### Calculated minimum direct gaps for crystals of four elements

The table lists minimum direct gaps for 11 crystals of four elements, calculated at the HSE06 level with Quantum ESPRESSO 7.5. Structures used here come from an earlier relaxation with PBEsol. The mean atomic mass is not a calculated result but follows from the formula.

```
crystal	structure	mean atomic mass (u)	minimum direct gap (eV)
Li2ZnSiS4	I-4	29.45	4.4
BaSrTi2O6	Imm2	41.67	3.5
K2CdSiS4	I-42m	43.37	3.2
ZnCu2SiS4	I-4	43.60	3.0
KNaNb2S6	Pmm2	44.03	1.1
LuMgScO4	I4mm	44.03	4.8
Ta2NbVO10	Cm	47.55	2.5
Sr2HfTiO6	P4/mmm	49.76	4.0
LuYMgO4	I4mm	50.31	5.0
Ba2CdWO6	Fm-3m	66.69	4.3
NaSr2SiI	P4mm	70.64	0.3
```

No clear link between minimum direct gap and mean atomic mass appears among these crystals. For the 6 crystals that contain oxygen, the mean minimum direct gap comes to 4.0 eV, while the other crystals give 2.4 eV.